**Lattice parameter a, Young's modulus and elastic constant C12 of crystals with the half-Heusler structure, as calculated**

The table below lists 13 crystals with the half-Heusler structure with their lattice parameter a, Young's modulus and elastic constant C12. All of these values come from PBE calculations run in SIESTA.

| crystal | a (Å) | Young's modulus (GPa) | C12 (GPa) |
|---|---|---|---|
| KNaO | 6.11 | 23.9 | 14.9 |
| ZnAlAu | 6.08 | 34.2 | 86.7 |
| MgAuSn | 6.52 | 73.4 | 52.8 |
| NiMoSi | 5.60 | 118.9 | 158.6 |
| TiPtGe | 6.00 | 148.0 | 130.6 |
| TiPdSi | 5.89 | 148.3 | 131.1 |
| NbCoPb | 6.08 | 160.2 | 85.8 |
| ZrPtSn | 6.42 | 161.4 | 98.6 |
| HfPtSi | 6.10 | 178.9 | 135.2 |
| ZrNiSn | 6.15 | 185.0 | 70.1 |
| CoPtSi | 5.52 | 186.5 | 130.3 |
| NbNiSi | 5.68 | 194.1 | 139.9 |
| TaNiSi | 5.68 | 196.4 | 146.6 |

If you scan the lattice parameter a column, the top value belongs to MgAuSn with 6.52 Å and the bottom value to CoPtSi with 5.52 Å. Roughly speaking, the crystals with the larger lattice parameter a are the ones with the lower elastic constant C12, though there are exceptions. One pair that breaks the pattern is HfPtSi and CoPtSi. The lattice parameter a of HfPtSi is 6.10 Å and that of CoPtSi is 5.52 Å, yet the elastic constant C12 of HfPtSi, 135.2 GPa, is higher than the 130.3 GPa of CoPtSi.